Calculated density of states near the Fermi level and formation energy of crystals of space group Pmm2 that contain silicon

We report here the density of states near the Fermi level and formation energy of 12 crystals of space group Pmm2 that contain silicon, each calculated with r2SCAN in the unnamed code.

\begin{tabular}{lrr}
\hline
crystal & DOS within 0.2 eV of the Fermi level (states/eV per atom) & formation energy (eV/atom) \\
\hline
Ti2Ta2Si3Ge & 0.39 & -0.3722 \\
ZrTi2VSi4 & 0.50 & -0.4642 \\
Ti2VMoSi4 & 0.54 & -0.3609 \\
W2SiC & 0.47 & 0.1273 \\
Ti2WMoSi4 & 0.43 & -0.2895 \\
ZrWMo2Si4 & 0.45 & -0.1823 \\
HfTi2TaSi4 & 0.47 & -0.4183 \\
Ti2TaMoSi4 & 0.46 & -0.3424 \\
TiWSiC & 0.70 & -0.1647 \\
WMoSiGe & 0.34 & -0.0134 \\
NiIrSi2 & 0.27 & -0.4972 \\
TiWSiGe & 0.38 & -0.1710 \\
\hline
\end{tabular}

Within this set, the density of states near the Fermi level shows no evident dependence on the formation energy. W2SiC shows the highest formation energy in the set, 0.1273 eV/atom, and NiIrSi2 the lowest, -0.4972 eV/atom. Separating the 6 crystals that contain tungsten from the rest gives mean formation energies of -0.1156 eV/atom and -0.4092 eV/atom, respectively. It should be kept in mind that calculations of this kind say nothing about whether all of these crystals can be made. Several exist only on paper.